Table of linear thermal expansion coefficient at 300 K, heat capacity at 300 K, bulk modulus and Grüneisen parameter: crystals of the CsCl type

For 9 crystals of the CsCl type we have calculated the linear thermal expansion coefficient at 300 K, heat capacity at 300 K, bulk modulus and Grüneisen parameter with PBE, and the runs were done in VASP. The results are tabulated below.

| crystal | linear thermal expansion at 300 K (×10⁻⁶/K) | isobaric heat capacity at 300 K (J/(K·mol of atoms)) | bulk modulus (GPa) | Grüneisen parameter at 300 K |
|---|---|---|---|---|
| InPd | 20 | 26.02 | 113.17 | 2.98 |
| YCu | 15 | 25.34 | 69.30 | 1.59 |
| InRh | 13 | 25.18 | 151.47 | 2.48 |
| MgAg | 23 | 24.96 | 64.08 | 2.01 |
| GaIr | 11 | 24.49 | 218.06 | 2.63 |
| GaCo | 13 | 24.36 | 177.36 | 2.16 |
| AlNi | 13 | 23.24 | 159.20 | 1.97 |
| AlIr | 8 | 22.94 | 231.81 | 2.14 |
| AlCo | 10 | 22.25 | 179.49 | 1.70 |

The highest bulk modulus in the table belongs to AlIr (231.81 GPa), and the lowest to MgAg (64.08 GPa). By and large, the bulk modulus falls as the linear thermal expansion coefficient at 300 K rises. Crystals whose linear thermal expansion coefficient at 300 K is larger tend to have a bulk modulus that is lower. It does not hold for InPd against YCu: linear thermal expansion coefficient at 300 K 20 ×10⁻⁶/K against 15 ×10⁻⁶/K, but bulk modulus 113.17 GPa against 69.30 GPa, so the bulk modulus of InPd is higher. The 3 crystals that contain aluminium have a mean bulk modulus of 190.17 GPa, against 132.24 GPa for the others.